For 7 films with (0001) faces that contain aluminium, the surface energy and mean nearest-neighbour distance were computed with EAM using LAMMPS, and the results are given in the table.

```
crystal	crystal structure	film	surface energy (J/m²)	mean nearest-neighbour distance (Å)
Al3Pt2(0001)	P-3m1	10.5 Å	0.858	2.575
AlAg(0001)	R-3m	9.0 Å	0.815	2.849
AlCu4(0001)	R-3m	10.4 Å	1.141	2.537
Al(0001)	hcp	7.0 Å	0.839	2.818
Al3Cu2(0001)	P-3m1	15.0 Å	0.987	2.444
MgAl2(0001)	CdI2 type	21.5 Å	0.622	2.918
Al3Ni2(0001)	P-3m1	9.8 Å	1.364	2.433
```

Across the table, the mean nearest-neighbour distance is usually smaller where the surface energy is higher. Against this tendency, the mean nearest-neighbour distance of AlCu4(0001) is larger than that of Al3Cu2(0001), 2.537 Å as opposed to 2.444 Å, even though AlCu4(0001) has the higher surface energy of the two (1.141 J/m² as opposed to 0.987 J/m²). Among these crystals, MgAl2(0001) shows the largest mean nearest-neighbour distance (2.918 Å), while Al3Ni2(0001) shows the smallest (2.433 Å).